A table of transverse speed of sound, elastic constant C11, formation energy and longitudinal speed of sound for crystals that contain oxygen

The table lists transverse speed of sound, elastic constant C11, formation energy and longitudinal speed of sound for 9 crystals that contain oxygen. All values were obtained from SevenNet-0 calculations in SevenNet 0.13.0.

| crystal | structure | transverse speed of sound (km/s) | C11 (GPa) | formation energy (eV/atom) | longitudinal speed of sound (km/s) |
|---|---|---|---|---|---|
| Mg2ZrGeO6 | R3 | 3.88 | 270.8 | -2.59 | 7.058 |
| CdSnO3 | R3c | 2.97 | 267.5 | -1.45 | 5.708 |
| Zr2TiSiO8 | I-4 | 3.08 | 315.1 | -3.14 | 7.188 |
| Sr2CaO3 | P-3m1 | 3.48 | 155.8 | -2.81 | 5.960 |
| BaSr2Hf3O9 | P4/mmm | 3.55 | 326.7 | -3.41 | 6.210 |
| Cu5HgSbO6 | P-31c | 1.65 | 140.7 | -0.64 | 4.524 |
| BaSrNb2O6 | Fm-3m | 3.47 | 304.4 | -2.80 | 6.653 |
| YAl2GaO6 | R3 | 3.98 | 319.9 | -2.80 | 7.531 |
| Ag3SbO4 | P-43n | 1.28 | 93.5 | -0.60 | 3.637 |

In general, longitudinal speed of sound and elastic constant C11 rise together in this set. This does not hold for Mg2ZrGeO6 and BaSr2Hf3O9: Mg2ZrGeO6 has the higher longitudinal speed of sound (7.058 km/s against 6.210 km/s), but its elastic constant C11 is lower (270.8 GPa against 326.7 GPa).